Table of band gaps for crystals that contain sulfur

The table holds calculated band gaps. It covers 8 crystals that contain sulfur. The calculations used LDA in Quantum ESPRESSO 7.5. The geometries come from an earlier relaxation with r2SCAN+D3(BJ). Unlike the other columns, the mean atomic mass follows from the formula. Band gaps calculated with LDA are usually smaller than measured ones. A calculated result says nothing about synthesis. Some of these crystals are known only on paper.

| crystal | structure | band gap (eV) | mean atomic mass (u) |
|---|---|---|---|
| TaReSn2S8 | Pmm2 | 0.00 | 71.75 |
| NbWS4 | P-6m2 | 0.00 | 67.50 |
| Sn2CS2 | I4/mmm | 0.00 | 62.71 |
| HfSnSe3S | P3m1 | 0.19 | 94.36 |
| Mo2TeSeS2 | P3m1 | 0.49 | 77.10 |
| ZrHf2S6 | P-31m | 0.85 | 71.17 |
| W3SeS5 | Cm | 0.91 | 87.87 |
| W3Se5S | Cm | 0.91 | 108.71 |

- The band gap and the mean atomic mass tend to rise together. A larger band gap usually comes with a higher mean atomic mass.
- Not every pair fits. For ZrHf2S6 the band gap is 0.85 eV and the mean atomic mass is 71.17 u. For HfSnSe3S they are 0.19 eV and 94.36 u. The mean atomic mass of ZrHf2S6 is lower, although its band gap is larger.
- Of the crystals listed, 3 contain tin. Mean band gap: 0.06 eV. Mean for the remainder: 0.63 eV.